# Calculated lattice parameter a, band gap and formation energy for crystals of space group Cmmm that contain oxygen

Below are the calculated lattice parameter a, band gap and formation energy of 6 crystals of space group Cmmm that contain oxygen. The calculations used LDA as implemented in GPAW.

```
crystal,a (Å),band gap (eV),formation energy (eV/atom)
TiNbO4,6.555,0.000,-3.184
Hf2TaWO8,6.716,0.000,-3.106
Hf2TiWO8,6.638,0.000,-3.232
TiGeO4,6.350,1.218,-2.708
HfGeO4,6.474,1.597,-2.863
ZrGeO4,6.482,1.421,-2.839
```

Within the series TiGeO4 1.218 eV, ZrGeO4 1.421 eV, HfGeO4 1.597 eV, where one element is replaced by the next one down its group, the band gap increases every time. As a rule, though not without exceptions, the band gap is smaller for crystals whose lattice parameter a is larger.

The tendency does not hold for HfGeO4 and TiGeO4. Although the lattice parameter a of HfGeO4 is larger (6.474 Å compared with 6.350 Å), its band gap of 1.597 eV is larger than the 1.218 eV of TiGeO4. Of the crystals in the table, 3 contain germanium. Their mean band gap is 1.412 eV, against 0.000 eV for the others.

Measured band gaps are usually larger than those calculated with LDA.